**Films that contain selenium, calculated ionisation energy, band gap and electron affinity**

We calculated ionisation energy, band gap and electron affinity for 14 films that contain selenium with HSE06, using VASP 6.6.1. The table gives the results. The calculations use structures relaxed with r2SCAN.

\begin{tabular}{lrrrrr}
\hline
crystal & crystal structure & film & ionisation energy (eV) & band gap (eV) & electron affinity (eV) \\
\hline
LaCuSeO(100) & P4/nmm & 6.0 Å & 3.88 & 1.85 & 2.024 \\
Mg2TeSe(11-20) & – & 8 Å, Te at the surface & 6.63 & 3.56 & 3.072 \\
MgSe(11-20) & – & 8 Å, Se at the surface & 6.94 & 3.86 & 3.078 \\
Zn4SeS3(11-20) & P3m1 & 9.6 Å & 6.57 & 3.47 & 3.100 \\
CuBiSeO(100) & P4/nmm & 3.9 Å & 4.34 & 1.16 & 3.175 \\
MnSeO3(100) & Pnma & 12.0 Å & 6.95 & 3.72 & 3.235 \\
GaIn3Te2Se2(100) & C2 & 4.1 Å & 5.72 & 2.08 & 3.643 \\
GaCuSe2(110) & I-42d & 7.9 Å & 5.85 & 2.19 & 3.658 \\
SnPb2Te2Se(100) & Imm2 & 8.9 Å & 4.69 & 1.03 & 3.662 \\
Sn3Te2Se(11-20) & P-3m1 & 8.7 Å & 4.82 & 1.07 & 3.748 \\
Ge2TeSe(010) & Cm & 4.0 Å & 5.27 & 1.41 & 3.859 \\
Sc2GeTe3Se(010) & Imm2 & 11.6 Å & 4.88 & 1.01 & 3.873 \\
Hg5TeSe4(100) & I-4m2 & 4.4 Å & 5.66 & 1.75 & 3.912 \\
Cd3SeS2(100) & Imm2 & 8.4 Å & 6.51 & 2.55 & 3.966 \\
\hline
\end{tabular}

The band gap ranges from 1.01 eV for Sc2GeTe3Se(010) to 3.86 eV for MgSe(11-20). A larger band gap generally goes with a higher ionisation energy in this set. An exception: the band gap of LaCuSeO(100) is larger than that of Sc2GeTe3Se(010) (1.85 eV against 1.01 eV), whereas its ionisation energy is lower (3.88 eV against 4.88 eV). The 7 crystals that contain tellurium have a mean band gap of 1.70 eV, the others one of 2.69 eV.